We calculated effective hole mass and minimum direct gap for 7 crystals of space group P3m1. The runs used r2SCAN in GPAW 26.7.0. Results are in the table. Before these calculations, the structures were relaxed with PBE+D3(BJ). Mean atomic mass comes from the chemical formula, not from the calculations.

```
crystal     hole mass (mₑ)  minimum direct gap (eV)  mean atomic mass (u)
Ga3InSe4             0.256                      1.1                 79.98
Al4SeS3              0.584                      2.7                 35.38
In4SeS3              0.290                      1.1                 79.30
Mg2IBr3              0.599                      3.8                 69.20
CuI                  0.730                      2.0                 95.22
ZrHf3Se4S4           0.319                      1.0                 89.23
Ga4SeS3              0.394                      1.9                 56.76
```

The trend is positive. Crystals whose minimum direct gap is larger usually show a larger effective hole mass. The trend fails for Ga3InSe4 and ZrHf3Se4S4. Of the two, Ga3InSe4 has the larger minimum direct gap, at 1.1 eV against 1.0 eV. Yet its effective hole mass of 0.256 mₑ is smaller than the 0.319 mₑ of ZrHf3Se4S4. The effective hole mass ranges from 0.256 mₑ for Ga3InSe4 to 0.730 mₑ for CuI.